Point defects in crystals that contain indium: computed distance to the site's neighbours and change in volume per atom

For 18 point defects in crystals that contain indium we compute the distance to the site's neighbours and change in volume per atom with CHGNet 0.3.0 in the chgnet package. The table gives the values.

```
crystal        crystal structure                                            defect  mean distance to neighbours (Å)  change in volume (%)
In3AsP2                     P3m1                        Sb-doped, cell of 24 atoms                           2.8312                  2.73
Li3In                      Fm-3m                        Cd-doped, cell of 32 atoms                           2.8610                  0.70
Ga3In2Sb5                     C2                        Be-doped, cell of 30 atoms                           2.4644                 −2.55
In2S3                       R-3c                        Ga-doped, cell of 30 atoms                           2.4979                 −1.81
In2AsN                      P3m1                                            25% Cd                           2.3083                 −2.22
In2CS                       P3m1    25% Sn, +1% biaxial strain in the (0001) plane                           2.1600                 −0.70
Hf2InC                  P6_3/mmc  25% Sn, +1.5% biaxial strain in the (0001) plane                           3.2271                 −0.36
Al2In2Sb2AsP                Pmm2                                          12.5% Sn                           2.7242                  1.81
In2O3                       Pbcn                         F-doped, cell of 40 atoms                           2.3750                  1.07
Al5In3N8                      Pm                        Ge-doped, cell of 32 atoms                           1.9270                 −2.10
Y3ScAl4In4N12               P3m1                         O-doped, cell of 24 atoms                           2.4146                  3.43
InSb                 zinc blende                                          12.5% Gd                           2.9946                  1.26
GaInO3                       R3c                                          12.5% Cd                           2.3276                  0.45
AlGa2InSb3P                   Pm                        Zn-doped, cell of 32 atoms                           2.5665                 −0.15
Ga2InP3                     Imm2   6.67% Si, −1% biaxial strain in the (001) plane                           2.4578                 −0.08
Ga2InN3                     P3m1                        Fe-doped, cell of 24 atoms                           1.9634                  0.06
MgGaInO4                     R3m                                           6.25% N                           2.1783                  0.65
Al2GaInO6                     R3                        Mo-doped, cell of 40 atoms                           2.1322                  3.21
```

The largest value of the distance to the site's neighbours belongs to Hf2InC with 25% Sn (3.2271 Å) and the smallest to Ge-doped Al5In3N8 (1.9270 Å). The distance to the site's neighbours does not follow the change in volume per atom in any clear way across these crystals. Grouping the 4 crystals that contain nitrogen gives a mean distance to the site's neighbours of 2.1533 Å. Outside this group the mean is 2.5570 Å.